The following values are calculated, not measured: density and mean nearest-neighbour distance for 12 crystals of space group R3 that contain nitrogen, obtained with PET-OMat-S in UPET.

```
crystal     density (g/cm³)  mean nearest-neighbour distance (Å)
Ga5InN6                 6.1                                1.984
Al2Ga3InN6              5.3                                1.944
CrWN2                  11.8                                2.067
AlGa2N3                 5.1                                1.928
Ga3SbN2                 5.4                                2.063
Y2AlN3                  4.4                                2.051
WMoN2                  12.6                                2.174
Hf3Sn3N8                7.6                                2.057
Al5InN6                 4.0                                1.923
Al5GaN6                 3.7                                1.906
Zr3Si3N8                4.6                                1.813
TaWMoN3                13.2                                2.204
```

There is a general tendency for the density to be higher in crystals whose mean nearest-neighbour distance is larger, with some departures. One departure from the trend: Y2AlN3 has a larger mean nearest-neighbour distance than Al2Ga3InN6 (2.051 Å versus 1.944 Å), while its density is lower (4.4 g/cm³ versus 5.3 g/cm³). The density ranges from 3.7 g/cm³ for Al5GaN6 to 13.2 g/cm³ for TaWMoN3. CrWN2 and Hf3Sn3N8 have nearly the same mean nearest-neighbour distance (2.067 Å and 2.057 Å), but clearly different densities (11.8 g/cm³ and 7.6 g/cm³). Of the crystals listed, 3 contain tungsten. Their mean density is 12.5 g/cm³, while the others have a mean of 5.1 g/cm³.